### Lattice parameter a, Fermi velocity and density of crystals of the CsCl type

Below are 11 crystals of the CsCl type. The lattice parameter a, Fermi velocity and density in the table come from PBE+rVV10L calculations run in VASP. The mean atomic mass is given by the composition, so it does not come out of the calculations.

```
crystal  a (Å)  mean Fermi velocity (×10⁵ m/s)  mean atomic mass (u)  density (g/cm³)
FeCo     2.832                             3.9                  57.4            8.394
ZnNi     2.881                             4.4                  62.0            8.616
GaNi     2.906                             6.8                  64.2            8.686
NiGe     2.963                             6.3                  65.7            8.384
AlRu     2.997                             5.5                  64.0            7.900
TaRu     3.165                             3.4                 141.0           14.774
WMo      3.166                             6.3                 139.9           14.645
NbRu     3.171                             3.3                  97.0           10.104
AuPt     3.211                             4.3                 196.0           19.668
NbAg     3.294                             3.5                 100.4            9.332
LaHg     3.887                             3.3                 169.8            9.600
```

There is a tendency for the lattice parameter a to be larger where the mean atomic mass is higher. TaRu has a higher mean atomic mass than NbRu (141.0 u vs. 97.0 u), yet the lattice parameter a of TaRu is smaller: 3.165 Å vs. 3.171 Å. Of all entries, LaHg has the largest lattice parameter a (3.887 Å), while the lattice parameter a of FeCo is smallest (2.832 Å). The mean lattice parameter a is 2.917 Å among the 3 crystals that contain nickel and 3.215 Å among the others.